The table lists the Young's modulus and elastic constant C13 of 12 crystals that contain phosphorus, calculated with PBE in CP2K 2026.2.

| crystal | structure | Young's modulus (GPa) | C13 (GPa) |
|---|---|---|---|
| MoP | WC type | 343.53 | 149.0 |
| NbP | WC type | 275.26 | 140.9 |
| AlB2P3 | I-4m2 | 227.64 | 69.1 |
| AlInP2 | P-4m2 | 98.36 | 52.3 |
| AlGa2AsP2 | I-4m2 | 114.14 | 51.3 |
| InBP2 | R3m | 108.09 | 47.8 |
| AlIn2AsP2 | I-4m2 | 84.04 | 47.2 |
| Al4AsPS3 | P-6m2 | 43.42 | 38.4 |
| Al4P2S3 | P-6m2 | 58.82 | 37.2 |
| Al2InSbP2 | P3m1 | 86.06 | 31.3 |
| CaCd2P2 | P-3m1 | 85.97 | 30.6 |
| In2AsP | R3m | 70.16 | 28.9 |

Crystals with a higher elastic constant C13 mostly had a higher Young's modulus as well. Al4AsPS3 (elastic constant C13 38.4 GPa, Young's modulus 43.42 GPa) and CaCd2P2 (elastic constant C13 30.6 GPa, Young's modulus 85.97 GPa) did not fit: the crystal with the higher elastic constant C13 had the lower Young's modulus. Across the table, the elastic constant C13 ranged from 28.9 GPa for In2AsP to 149.0 GPa for MoP.